Computed values of lattice parameter a, formation energy and density for crystals of space group P321

Calculations with PET-OMat-S in UPET were carried out for 6 crystals of space group P321. The table gives the resulting lattice parameter a, formation energy and density.

| crystal | a (Å) | formation energy (eV/atom) | density (g/cm³) |
|---|---|---|---|
| LiAu2H6 | 4.7164 | 0.096 | 8.0 |
| Ta5NbCo2S12 | 5.7729 | −0.997 | 7.4 |
| Si3SnC2 | 5.9946 | 0.322 | 4.2 |
| Fe4Co3Ni3Pd2 | 4.3917 | 0.029 | 9.6 |
| LiAg2H6 | 4.6957 | 0.265 | 4.6 |
| LiCu2H6 | 4.3002 | 0.173 | 3.6 |

Crystals with a higher density tend to have a lower formation energy. The tendency does not hold for LiAu2H6 and Ta5NbCo2S12. Although the density of LiAu2H6 is higher (8.0 g/cm³, compared with 7.4 g/cm³), its formation energy of 0.096 eV/atom is higher than the −0.997 eV/atom of Ta5NbCo2S12. Of the crystals in the table, Si3SnC2 has the highest formation energy (0.322 eV/atom) and Ta5NbCo2S12 the lowest (−0.997 eV/atom). For LiCu2H6 0.173 eV/atom, LiAg2H6 0.265 eV/atom, LiAu2H6 0.096 eV/atom, which differ only by one element taken down its group, no uniform direction of change in the formation energy is found.